Below are 12 crystals of three elements with their formation energy, mean nearest-neighbour distance and density. The values were calculated with PET-OMat-S, using UPET. The mean atomic masses are taken from the formulas and were not calculated.

\begin{tabular}{lrrrrr}
\hline
crystal & structure & mean atomic mass (u) & formation energy (eV/atom) & mean nearest-neighbour distance (Å) & density (g/cm³) \\
\hline
CoIrRu & P3m1 & 117 & 0.09 & 2.5827 & 14.8 \\
ZnCdPt2 & P4/mmm & 142 & -0.45 & 2.7234 & 14.7 \\
Ti2TaC3 & P-3m1 & 52 & -0.84 & 2.1882 & 8.2 \\
Nb4AsP3 & Cm & 67 & -0.90 & 2.5585 & 6.7 \\
Al5Co3Cu4 & Cmm2 & 47 & -0.03 & 2.3665 & 5.9 \\
ZrTi4N5 & I4/mmm & 35 & -1.75 & 2.1021 & 5.7 \\
Ni3Ru2Si10 & Immm & 44 & -0.36 & 2.3685 & 5.2 \\
AlGa2N3 & R3 & 35 & -0.83 & 1.9283 & 5.1 \\
Al4CoRu & R-3m & 45 & -0.31 & 2.4618 & 4.6 \\
Sc2BC2 & I4/mmm & 25 & -0.62 & 1.7860 & 3.5 \\
ZnSiP2 & I-42d & 39 & -0.33 & 2.2971 & 3.3 \\
NaVS2 & R-3m & 35 & -1.03 & 2.5575 & 3.1 \\
\hline
\end{tabular}

Of the crystals in the table, ZnCdPt2 has the largest mean nearest-neighbour distance, 2.7234 Å, and Sc2BC2 the smallest mean nearest-neighbour distance, 1.7860 Å. There is a tendency for the mean atomic mass to be higher in crystals whose mean nearest-neighbour distance is larger.

Not every pair follows the tendency. NaVS2 has a larger mean nearest-neighbour distance than Ti2TaC3 (2.5575 Å against 2.1882 Å), yet its mean atomic mass of 35 u is lower than the 52 u of Ti2TaC3. For CoIrRu and NaVS2, the mean nearest-neighbour distance hardly differs (2.5827 Å, 2.5575 Å), while the mean atomic mass does (117 u, 35 u).